**Formation energy and product of resistivity and mean free path across crystals that contain molybdenum**

The table below covers 7 crystals that contain molybdenum. The formation energy and product of resistivity and mean free path in it were calculated with PBEsol, using the unnamed plane-wave code.

```
crystal	structure	formation energy (eV/atom)	resistivity × mean free path (×10⁻¹⁶ Ω m²)
Nb2MoCN2	P-6m2	-0.77	19.8
TaNbMo	I4mm	-0.13	6.5
ZrMo2CN2	P3m1	-0.63	9.1
ZrMoC	I4_1md	-0.35	17.5
TaMo	P4/nmm	-0.13	7.1
Ta2WMo	Heusler	-0.14	6.8
CuRuMo2	Cmmm	0.15	7.6
```

There's a tendency here in the other direction. Where the formation energy is higher, the product of resistivity and mean free path is usually smaller. Not every crystal fits, though. CuRuMo2 has a formation energy of 0.15 eV/atom against -0.14 eV/atom for Ta2WMo, but its product of resistivity and mean free path, at 7.6 ×10⁻¹⁶ Ω m², is larger than the 6.8 ×10⁻¹⁶ Ω m² of Ta2WMo.